Change in volume per atom, substitution energy and distance to the site's neighbours of point defects in crystals that contain silver

This table holds calculated change in volume per atom, substitution energy and distance to the site's neighbours of 8 point defects in crystals that contain silver. Method: PET-OMAD-S, program: UPET.

```
crystal     crystal structure                      defect  change in volume (%)  substitution energy (eV)  mean distance to neighbours (Å)
InAg3              Cu3Au type  Cd-doped, cell of 32 atoms                  −0.4                    −0.056                            2.918
Ag                        fcc  Au-doped, cell of 27 atoms                   0.0                    −0.151                            2.867
Y2CoAgSb2                 R3m  Au-doped, cell of 24 atoms                   0.1                    −0.733                            2.876
Ag3AuPb3Sb               Pmm2  Bi-doped, cell of 32 atoms                   0.3                    −0.050                            3.469
Ti2Ag                  I4/mmm  Mg-doped, cell of 27 atoms                   0.6                     0.284                            2.911
La2Al6AgAu               P4mm  Cd-doped, cell of 30 atoms                   1.0                     0.354                            2.723
ZnAg2SiO4                  Pc  Ga-doped, cell of 32 atoms                   1.1                     4.269                            1.848
LiAg2AsO4               I-42m  Pb-doped, cell of 32 atoms                   2.8                    −0.986                            2.505
```

- Pb-doped LiAg2AsO4 has the largest change in volume per atom in the table, 2.8 %, and Cd-doped InAg3 the smallest, −0.4 %.
- Crystals with a larger change in volume per atom mostly have a smaller distance to the site's neighbours.
- Bi-doped Ag3AuPb3Sb does not fit this trend. Its change in volume per atom is larger than that of Au-doped Ag (0.3 % against 0.0 %), yet its distance to the site's neighbours is larger (3.469 Å against 2.867 Å).